### Data set on crystals that contain chlorine, with elastic constant C12, elastic constant C11 and minimum optical phonon frequency

PET-OMat-S+D3(BJ) calculations in UPET gave the elastic constant C12, elastic constant C11 and minimum optical phonon frequency listed here for 12 crystals that contain chlorine.

| crystal | structure | C12 (GPa) | C11 (GPa) | min. optical phonon at Γ (cm⁻¹) |
|---|---|---|---|---|
| Hf2BrN2Cl | R3m | 84.20 | 181 | 87.0 |
| Zr2BrN2Cl | R3m | 74.62 | 171 | 94.8 |
| Ti2BrN2Cl | R3m | 69.11 | 163 | 91.5 |
| Mg2PCl | R3m | 46.48 | 81 | 64.2 |
| NiICl | R3m | 34.33 | 102 | 111.1 |
| CdHgCl4 | P-4m2 | 32.55 | 49 | 24.6 |
| InAuCl4 | R-3m | 28.43 | 19 | −104.3 |
| LiAgCl2 | R3m | 22.61 | 30 | 29.9 |
| Cu2GeCl6 | R-3 | 21.23 | 55 | 57.7 |
| TiPbCl6 | R3 | 16.14 | 26 | 37.9 |
| Cs4MnAs2Cl12 | R-3m | 9.82 | 30 | 36.5 |
| Ca3BiCl3 | Pm-3m | 7.93 | 79 | 35.8 |

On the whole, a higher elastic constant C11 went with a higher elastic constant C12 in this table. Ca3BiCl3 and InAuCl4 did not fit the tendency. Ca3BiCl3 had the higher elastic constant C11, 79 GPa against 19 GPa, and still the lower elastic constant C12, 7.93 GPa against 28.43 GPa. Of the crystals listed, 3 contain bromine. Their mean elastic constant C12 was 75.98 GPa, that of the others 24.39 GPa.

Imaginary phonon frequencies were listed in the table as negative numbers. Any such entry meant that the structure was not stable as it stood.